Below, mean nearest-neighbour distance, density of states near the Fermi level and maximum zone-centre phonon frequency without LO shift for 11 crystals that contain silver. All of it was calculated in CP2K at the PBE+D3 level.

```
crystal     structure  mean nearest-neighbour distance (Å)  DOS within 0.2 eV of the Fermi level (states/eV per atom)  max. phonon at Γ, no LO shift (cm⁻¹)
LaAg        CsCl type                                3.301                                                      1.182                                  93.3
AgSb          WC type                                3.022                                                      0.397                                 129.9
In2Ag4SnSb       Pmm2                                2.924                                                      0.389                                 154.5
Li3Ag           Fm-3m                                2.717                                                      0.355                                 386.8
LiAg        CsCl type                                2.683                                                      0.287                                 347.5
InAg          WC type                                2.955                                                      0.273                                 155.4
LiGaAg2       Heusler                                2.715                                                      0.266                                 350.8
LiAlAg2       Heusler                                2.702                                                      0.264                                 366.2
LaGa3Ag         I-4m2                                2.703                                                      0.255                                 230.2
CdAg        CsCl type                                2.932                                                      0.254                                 116.6
LiAg2Sb       Heusler                                2.898                                                      0.116                                 232.8
```

The mean nearest-neighbour distance spans from LiAg, at 2.683 Å, to LaAg, at 3.301 Å. On the whole, the crystals with a larger mean nearest-neighbour distance are the ones with a lower maximum zone-centre phonon frequency without LO shift.

The trend fails for Li3Ag and LiAg. Li3Ag leads in mean nearest-neighbour distance, 2.717 Å to 2.683 Å, and yet its maximum zone-centre phonon frequency without LO shift of 386.8 cm⁻¹ is higher than the 347.5 cm⁻¹ of LiAg. LiAlAg2 and LaGa3Ag have nearly the same mean nearest-neighbour distance, 2.702 Å and 2.703 Å, but clearly different maximum zone-centre phonon frequencies without LO shift, 366.2 cm⁻¹ and 230.2 cm⁻¹.